### Point defects in crystals that contain arsenic: calculated maximum atomic spin moment and gap between filled and empty levels

Calculated values of the maximum atomic spin moment and gap between filled and empty levels for 7 point defects in crystals that contain arsenic are summarized below. The calculations used r2SCAN as implemented in GPAW 26.7.0.

```
crystal      crystal structure                            defect  max. spin moment of an atom (μB)  gap between filled and empty levels (eV)
AlAs               zinc blende      As vacancy, cell of 31 atoms                               0.1                                      0.00
CaAs2O6                  P-31m        Sn-doped, cell of 27 atoms                               0.1                                      0.00
K2AgAs                    Cmcm                            25% Sn                               0.2                                      0.46
MgSiAs2O8                 Amm2  H interstitial, cell of 25 atoms                               0.2                                      0.79
Ag3AsS3                    R3c                            25% Si                               0.2                                      0.60
BAsO4                      I-4       B vacancy, cell of 29 atoms                               0.3                                      2.06
Mg4AsBr3Cl2              P-62m        Te-doped, cell of 30 atoms                               0.4                                      0.47
```

As a rule, though not without exceptions, the crystals with the larger gaps between filled and empty levels also show the larger maximum atomic spin moments. An example that departs from the trend is the H interstitial in MgSiAs2O8. Its gap between filled and empty levels of 0.79 eV lies above the 0.47 eV of Te-doped Mg4AsBr3Cl2, yet its maximum atomic spin moment is smaller: 0.2 μB against 0.4 μB.